## Computed surface energy and mean nearest-neighbour distance of films with (0001) faces that contain oxygen

This log entry collects the surface energy and mean nearest-neighbour distance of 7 films with (0001) faces that contain oxygen, calculated at the SevenNet-l3i5 level in SevenNet 0.13.0.

| crystal | crystal structure | film | surface energy (J/m²) | mean nearest-neighbour distance (Å) |
|---|---|---|---|---|
| MgSiO3(0001) | R-3 | 18.3 Å | 0.97 | 1.827 |
| Ga2O3(0001) | R-3c | 6.7 Å | 0.77 | 1.882 |
| GaInO3(0001) | R-3 | 18.8 Å | 0.98 | 2.009 |
| AlGaO3(0001) | R-3 | 13.3 Å | 0.88 | 1.877 |
| InAu3O2(0001) | R-3m | 10.1 Å | 0.14 | 2.093 |
| GeO2(0001) | P3_221 | 9.5 Å | 0.49 | 1.754 |
| Ce2O3(0001) | P-3m1 | 17.8 Å | 0.66 | 2.374 |

Of all entries, GaInO3(0001) comes out with the highest surface energy (0.98 J/m²) and InAu3O2(0001) with the lowest surface energy (0.14 J/m²). Knowing the surface energy of a crystal here says little about its mean nearest-neighbour distance. Among the 3 crystals that contain gallium, the mean surface energy comes to 0.88 J/m², while the others have a mean of 0.56 J/m².